# Crystals that contain titanium: effective hole mass and band gap

Calculated with rev-vdW-DF2 in CP2K, the effective hole mass and band gap of 13 crystals that contain titanium are summarized in the following table.

```
crystal                    hole mass (mₑ)  band gap (eV)
HfTiS4 (P3m1)                         0.2            0.4
PbTiO3 (cubic perovskite)             0.4            1.6
HfTiPb2O6 (I4mm)                      0.5            2.3
TiPtS4 (P2/m)                         0.5            0.4
ZrTiPb2O6 (P4mm)                      0.5            2.5
Lu4Ti3O12 (R-3)                       0.9            2.7
BaTiO3 (P4mm)                         1.2            1.7
TiPbSeC (R3m)                         1.2            0.4
TiSiC2 (R3m)                          1.4            1.3
TiO2 (I4_1/amd)                       1.4            2.0
Ti3GeO8 (Cmmm)                        2.1            1.4
HfTiO4 (P-42_1m)                      2.2            2.2
TiO2 (rutile)                         2.8            1.8
```

Comparing the effective hole mass with the band gap across the table reveals no clear trend.